Table of surface energy, band gap and ionisation energy for films with (001) faces

Below are 10 films with (001) faces with their surface energy, band gap and ionisation energy. The values come from calculations with PBE, run in GPAW.

```
crystal       crystal structure    film  surface energy (J/m²)  band gap (eV)  ionisation energy (eV)
SnSe(001)             rock salt   6.0 Å                  0.076            0.7                    4.16
KI(001)               rock salt  14.4 Å                  0.106            3.8                    5.72
ZnS2(001)                  Pa-3  12.0 Å                  0.187            1.4                    5.18
SnS2(001)                 Fd-3m   5.3 Å                  0.283            1.1                    5.94
TiO2(001)                rutile   5.9 Å                  0.885            2.7                    6.88
Si3GeO8(001)               Immm   9.2 Å                  1.048            2.1                    7.48
MgTi2O5(001)               Cmcm  15.2 Å                  1.071            2.2                    6.11
TaNO(001)                  C2/m  19.3 Å                  1.073            1.7                    6.03
GeSnO4(001)              P2_1/c   7.5 Å                  1.264            0.8                    7.44
SiO2(001)                rutile   6.7 Å                  2.680            2.2                    6.91
```

Sorting these crystals by band gap gives no clear order in ionisation energy. KI(001) has the largest band gap in the table, 3.8 eV. SnSe(001) has the smallest band gap, 0.7 eV.